# Table of change in volume per atom and distance to the site's neighbours: palladium-doped crystals

Calculated with MACE-MPA-0+D3(BJ) in MACE, the change in volume per atom and distance to the site's neighbours of 7 palladium-doped crystals are collected in the table below.

```json
[
  {"crystal": "IrSi", "crystal structure": "P2_13", "defect": "Pd-doped, cell of 32 atoms", "change in volume (%)": 0.3, "mean distance to neighbours (Å)": 2.704},
  {"crystal": "HfO2", "crystal structure": "I4_1/amd", "defect": "Pd-doped, −0.5% biaxial strain in the (001) plane, cell of 30 atoms", "change in volume (%)": -1.1, "mean distance to neighbours (Å)": 2.027},
  {"crystal": "HfTiO4", "crystal structure": "Cm", "defect": "Pd-doped, cell of 48 atoms", "change in volume (%)": 0.5, "mean distance to neighbours (Å)": 2.056},
  {"crystal": "Cu2ZnSnS4", "crystal structure": "I-4", "defect": "Pd-doped, cell of 32 atoms", "change in volume (%)": -1.8, "mean distance to neighbours (Å)": 2.343},
  {"crystal": "HfSn3O8", "crystal structure": "Pmmm", "defect": "Pd-doped, cell of 24 atoms", "change in volume (%)": -1.2, "mean distance to neighbours (Å)": 2.038},
  {"crystal": "TiO2", "crystal structure": "Pbcn", "defect": "Pd-doped, cell of 24 atoms", "change in volume (%)": 0.9, "mean distance to neighbours (Å)": 2.019},
  {"crystal": "Cu2ZnSnSe4", "crystal structure": "I-42m", "defect": "Pd-doped, cell of 32 atoms", "change in volume (%)": 0.5, "mean distance to neighbours (Å)": 2.480}
]
```

At 2.704 Å, the distance to the site's neighbours of Pd-doped IrSi is the largest in the set, and at 2.019 Å, that of Pd-doped TiO2 is the smallest. Across the table, the change in volume per atom says little about the distance to the site's neighbours.